For 13 crystals that contain niobium, the density and volume per atom were calculated with PBEsol, using Quantum ESPRESSO, and the results are collected in the following table. Unlike the other columns, the mean atomic mass is obtained from the formula alone and was not calculated.

| crystal | structure | density (g/cm³) | volume per atom (Å³) | mean atomic mass (u) |
|---|---|---|---|---|
| Nb2Se5 | Pmm2 | 5.4 | 25.47 | 82.95 |
| Nb3Bi | Pm-3n | 10.8 | 18.75 | 121.92 |
| Ba2NbBiO6 | P4/mmm | 7.2 | 15.61 | 67.25 |
| ZrTiNb4Si12 | P2 | 5.4 | 14.56 | 47.10 |
| TiNb3Al2Ru6 | P-3m1 | 9.4 | 14.48 | 82.25 |
| TaNbNi2 | P4/mmm | 11.8 | 13.81 | 97.81 |
| K2NbBiO6 | P4/mmm | 5.8 | 13.68 | 47.61 |
| NbIn3N4 | Pm-3m | 8.4 | 12.19 | 61.67 |
| Zr3NbO8 | P-4m2 | 6.3 | 10.89 | 41.21 |
| ZrNbO4 | P-4m2 | 6.4 | 10.68 | 41.35 |
| TiTaNbC3 | P3m1 | 9.3 | 10.63 | 59.63 |
| Ti2Ta2NbC5 | R3m | 9.6 | 10.55 | 61.06 |
| Zr2NbB6 | R-3m | 6.5 | 9.72 | 37.80 |

- The largest volume per atom in the table is found for Nb2Se5, at 25.47 Å³, and the smallest volume per atom for Zr2NbB6, at 9.72 Å³.
- A tendency can be seen in the table: where the volume per atom is larger, the mean atomic mass is usually higher too.
- The trend does not hold for ZrTiNb4Si12 and NbIn3N4: although ZrTiNb4Si12 has the larger volume per atom of the two (14.56 Å³ against 12.19 Å³), its mean atomic mass of 47.10 u is lower than the 61.67 u of NbIn3N4.
- Although the volume per atom is almost equal for TaNbNi2 (13.81 Å³) and K2NbBiO6 (13.68 Å³), a clear difference in mean atomic mass is found, 97.81 u compared with 47.61 u.